Computed net spin moment per atom and density for crystals that contain manganese

Here are the net spin moment per atom and density of 12 crystals that contain manganese. None of these values is taken from experiment: each comes from my own PBEsol calculation in VASP.

| crystal | structure | net moment per atom (μB) | density (g/cm³) |
|---|---|---|---|
| Mn2PdIr | C2/m | 0.00 | 12.62 |
| TaMnC | I-4m2 | 0.66 | 11.51 |
| MnPd2Sb | Heusler | 1.06 | 10.03 |
| MnCoPb | half-Heusler | 1.14 | 9.82 |
| MnNi3 | P-6m2 | 0.40 | 9.27 |
| MnFeNiPd | Pmm2 | 1.81 | 9.19 |
| GdMn | CsCl type | 5.13 | 8.36 |
| Mn2As | P4/nmm | 1.63 | 7.81 |
| Mn3Si | P6_3/mmc | 0.99 | 7.32 |
| ScMn2BiO6 | R3 | 0.80 | 6.73 |
| VMnSi2 | P2_1 | 0.18 | 5.60 |
| LiMn2O4 | spinel | 0.71 | 4.60 |

In this table GdMn has the largest net spin moment per atom, 5.13 μB, and Mn2PdIr the smallest, 0.00 μB. Sorting the crystals by density does not bring their net spin moment per atom into any recognisable order.